## Work function and surface energy of films with (100) faces that contain ruthenium

For 15 films with (100) faces that contain ruthenium, the table gives the work function and surface energy. The calculations used PBEsol as implemented in the unnamed code.

\begin{tabular}{lrrrr}
\hline
crystal & crystal structure & film & work function (eV) & surface energy (J/m²) \\
\hline
RuSn2(100) & I4/mcm & 15.9 Å & 4.4 & 1.3 \\
Mg3RuC4(100) & Immm & 8.5 Å & 3.8 & 1.4 \\
CaRuO3(100) & Pnma & 8.3 Å & 4.5 & 1.4 \\
In3Ru(100) & P4\_2/mnm & 7.0 Å & 4.1 & 1.5 \\
V2CoRuGe2(100) & Pmn2\_1 & 3.8 Å & 4.6 & 2.0 \\
YRu2P2(100) & I4/mmm & 8.0 Å & 4.3 & 2.1 \\
Al5Cu3Ru2(100) & C2/m & 6.1 Å & 4.6 & 2.3 \\
NiRuSi2(100) & Pmn2\_1 & 7.5 Å & 4.7 & 2.3 \\
RuWN(100) & P4/nmm & 4.2 Å & 4.7 & 2.5 \\
Al3CoRu2(100) & Cmmm & 8.3 Å & 4.8 & 2.5 \\
Nb7Ru(100) & I4/mmm & 6.9 Å & 4.6 & 2.6 \\
Al2Ru(100) & Fddd & 8.2 Å & 4.6 & 2.6 \\
Al3Ru4Mo(100) & I4/mmm & 6.4 Å & 4.9 & 2.7 \\
IrRu(100) & C2/m & 17.5 Å & 5.4 & 2.8 \\
Rh2Ru5(100) & C2/m & 8.8 Å & 4.9 & 3.1 \\
\hline
\end{tabular}

Where the work function is larger, the surface energy is usually higher too. NiRuSi2(100) and Nb7Ru(100) go against this tendency. The work function of NiRuSi2(100) is larger (4.7 eV against 4.6 eV), yet its surface energy is lower (2.3 J/m² against 2.6 J/m²). The work function is largest for IrRu(100) and smallest for Mg3RuC4(100).